Lattice parameter b and lattice parameter a of crystals of space group P2/m that contain selenium

Take 11 crystals of space group P2/m that contain selenium. Their lattice parameter b and lattice parameter a, as listed below, were obtained from vdW-DF-cx calculations in SIESTA. One column is different. The mean atomic mass comes from the formula, not from the calculations.

\begin{tabular}{lrrr}
\hline
crystal & b (Å) & mean atomic mass (u) & a (Å) \\
\hline
HfTaSe4 & 3.60 & 113 & 6.19 \\
NbPtSe4 & 3.64 & 101 & 5.86 \\
HfPtSe4 & 3.75 & 115 & 6.00 \\
WSnSe4 & 3.60 & 103 & 5.80 \\
WPbSe4 & 3.55 & 118 & 5.73 \\
Pb8SeS7 & 4.23 & 123 & 7.33 \\
Cd8SeS7 & 3.85 & 75 & 6.67 \\
ZrTiSn2Se8 & 3.76 & 84 & 6.08 \\
VPtSe4 & 3.59 & 94 & 5.58 \\
TaPtSe4 & 3.64 & 115 & 5.90 \\
GeSnSe4 & 3.78 & 85 & 6.08 \\
\hline
\end{tabular}

- Pb8SeS7 has the largest lattice parameter b here, 4.23 Å. WPbSe4 has the smallest, 3.55 Å.
- The lattice parameter a and the lattice parameter b tend to move together. A larger lattice parameter a usually comes with a larger lattice parameter b. There can be exceptions.
- Compare HfTaSe4 with HfPtSe4. The lattice parameter a is 6.19 Å for HfTaSe4 and 6.00 Å for HfPtSe4. The lattice parameter b is 3.60 Å for HfTaSe4 and 3.75 Å for HfPtSe4. So here the trend breaks, since the lattice parameter b of HfTaSe4 is smaller.